### Films with (11-20) faces compared by band gap, ionisation energy and electron affinity

For this exercise we calculated the band gap, ionisation energy and electron affinity of 9 films with (11-20) faces with r2SCAN, using the unnamed code, and collected the results in the table. We did not relax the structures again, since they had already been relaxed with PBEsol.

```
crystal,crystal structure,film,band gap (eV),ionisation energy (eV),electron affinity (eV)
GaInAs2(11-20),R3m,10.4 Å,1.049,5.120,4.1
Ga2AsN(11-20),R3m,3.6 Å,2.426,5.698,3.3
SiGe2C(11-20),P3m1,8.7 Å,0.150,4.635,4.5
SrZn2Sb2(11-20),P-3m1,9.0 Å,1.001,3.924,2.9
AlInAs2(11-20),R3m,4.2 Å,2.025,5.615,3.6
In2AsP(11-20),R3m,4.2 Å,1.917,5.438,3.5
ScGaO3(11-20),R3c,10.3 Å,3.796,7.240,3.4
InCuO2(11-20),R3m,3.4 Å,0.971,5.141,4.2
SiGe2Pb(11-20),P3m1,10.4 Å,0.361,4.795,4.4
```

In most cases, the crystal with the larger electron affinity has the smaller band gap. Compare AlInAs2(11-20) with SrZn2Sb2(11-20). Although AlInAs2(11-20) has the larger electron affinity of the two (3.6 eV against 2.9 eV), its band gap of 2.025 eV is larger than the 1.001 eV of SrZn2Sb2(11-20).